The following table gives elastic constant C44 and formation energy for 10 crystals that contain aluminium. These are calculated values, obtained with UPET at the PET-MAD-S 1.6 level.

```json
[
  {"crystal": "Y2Sc5AlN8 (P4/mmm)", "C44 (GPa)": 145, "formation energy (eV/atom)": -1.950},
  {"crystal": "Sc2AlGaN4 (R3m)", "C44 (GPa)": 127, "formation energy (eV/atom)": -1.489},
  {"crystal": "AlGa4InN6 (P3m1)", "C44 (GPa)": 80, "formation energy (eV/atom)": -0.694},
  {"crystal": "AlGa2AsN2 (P3m1)", "C44 (GPa)": 57, "formation energy (eV/atom)": -0.548},
  {"crystal": "Al3Ga2As3P2 (R3m)", "C44 (GPa)": 38, "formation energy (eV/atom)": -0.577},
  {"crystal": "AlInS3 (R3c)", "C44 (GPa)": 35, "formation energy (eV/atom)": -0.974},
  {"crystal": "AlCdS2F (P4/mmm)", "C44 (GPa)": 32, "formation energy (eV/atom)": -1.478},
  {"crystal": "Al4In2As5N (P3m1)", "C44 (GPa)": 30, "formation energy (eV/atom)": -0.461},
  {"crystal": "Al7Sb6As (R3m)", "C44 (GPa)": 25, "formation energy (eV/atom)": -0.294},
  {"crystal": "LuYAl4C4 (P4/m)", "C44 (GPa)": 9, "formation energy (eV/atom)": 0.075}
]
```

At the top of the range for formation energy is LuYAl4C4, with 0.075 eV/atom. At the bottom is Y2Sc5AlN8, with -1.950 eV/atom. The data suggest that the formation energy is generally lower for crystals with a higher elastic constant C44. AlGa2AsN2 and AlCdS2F are an exception: the elastic constant C44 of AlGa2AsN2 is higher (57 GPa against 32 GPa), but its formation energy of -0.548 eV/atom is higher than that of AlCdS2F (-1.478 eV/atom). For the 4 entries that contain arsenic, the mean formation energy is -0.470 eV/atom. The remaining entries have a mean of -1.085 eV/atom.

It should be borne in mind that some of these crystals exist only on paper, and the calculations do not establish whether all of them can be made.